Below are 9 crystals that contain silicon with their mean nearest-neighbour distance and density. We computed them with CHGNet 0.3.0+D3(BJ), using the chgnet package. Unlike the other columns, the mean atomic mass follows directly from the formula.

```
crystal	mean nearest-neighbour distance (Å)	density (g/cm³)	mean atomic mass (u)
SiO2 (Fd-3m)	1.6113	1.9	20
SiO2 (P3_221)	1.6226	2.6	20
SiC (P6_3mc)	1.8804	3.2	20
SiGe (zinc blende)	2.3981	3.9	50
LaNbSi2O8 (I-4m2)	1.7481	4.8	35
ZnSiN2 (R3m)	1.7865	4.8	30
Zr2SiSnO8 (I-4m2)	1.8498	5.1	38
Co2SiGe (P2_1)	2.3188	8.1	55
TiPtSi (Pnma)	2.4594	10.4	90
```

Where the mean nearest-neighbour distance is larger, the mean atomic mass is usually higher too. SiC and LaNbSi2O8 break the trend. With 1.8804 Å, the mean nearest-neighbour distance of SiC is larger than the 1.7481 Å of LaNbSi2O8. The mean atomic mass of SiC is lower, though: 20 u against 35 u. The mean nearest-neighbour distance is largest for TiPtSi, with 2.4594 Å, and smallest for SiO2 (Fd-3m), with 1.6113 Å.